## A table of volume per atom, density and formation energy for crystals of space group P3m1

To get a feel for how such data can be read, we start from a table of 8 crystals of space group P3m1. Their volume per atom, density and formation energy were calculated with PBE in VASP.

```
crystal      volume per atom (Å³)  density (g/cm³)  formation energy (eV/atom)
Zr3Ni2RuSi3                  17.3             6.14                      -0.497
Ge7Sn2Pb3                    30.5             6.20                       0.201
Ga2InSb2As                   30.0             5.28                      -0.147
TaVCN                        10.2            10.51                      -0.646
NbMo2CN2                     10.5             8.52                      -0.517
HfHgSbN                      26.0             8.22                       0.225
VWN2                          9.5            11.45                      -0.685
LiAlO2                       10.3             2.66                      -2.499
```

The formation energy and the volume per atom generally go up together here: where the formation energy is higher, the volume per atom is usually larger too. An exception can be found in TaVCN and LiAlO2. With -0.646 eV/atom, TaVCN has a higher formation energy than LiAlO2 with -2.499 eV/atom, yet its volume per atom (10.2 Å³) is smaller than the volume per atom of LiAlO2 (10.3 Å³). Reading down the column, we find that the formation energy is highest for HfHgSbN, at 0.225 eV/atom, and lowest for LiAlO2, at -2.499 eV/atom.